Calculated band gap and effective hole mass for crystals of four elements

Using GPAW at the PBE+D3(BJ) level, we computed the band gap and effective hole mass of 14 crystals of four elements. The table collects these results. The crystal structures had been relaxed with PBE before these calculations. The column with the mean atomic mass comes straight from the formula, not from the calculations.

```
crystal       structure  band gap (eV)  mean atomic mass (u)  hole mass (mₑ)
NaMgBO3            C2/c           3.65                  17.7           1.606
LiAgI2O6             P3           1.99                  46.5           1.755
CdGe2SnO7            C2           1.70                  44.4           2.569
NaBiP2Se6          P2_1           1.69                  76.8           1.307
AlGaIn2O6            Cm           1.38                  42.2           2.919
Al6SbAs4P            Cm           1.28                  51.2           0.239
Zn3CdSe2S2         Fmm2           1.18                  66.3           0.267
MgZnCdSe3          P3m1           1.04                  73.2           0.294
AlCuAsBr     I2_12_12_1           1.02                  61.3           0.739
Al2Ga4As3P3          Cm           1.02                  54.2           0.227
Al5Sb2As2P           Cm           0.92                  55.9           0.329
MgZn2CdO4            P1           0.90                  41.4           0.649
Be2SiGeAs4          I-4           0.61                  52.3           0.183
AlIn2As2P            Cm           0.46                  72.9           0.094
```

In most cases, the crystal with the larger band gap also has the larger effective hole mass. Al6SbAs4P and MgZn2CdO4 go against this. The band gap is larger for Al6SbAs4P (1.28 eV) than for MgZn2CdO4 (0.90 eV), whereas the effective hole mass of Al6SbAs4P, 0.239 mₑ, is smaller than that of MgZn2CdO4, 0.649 mₑ.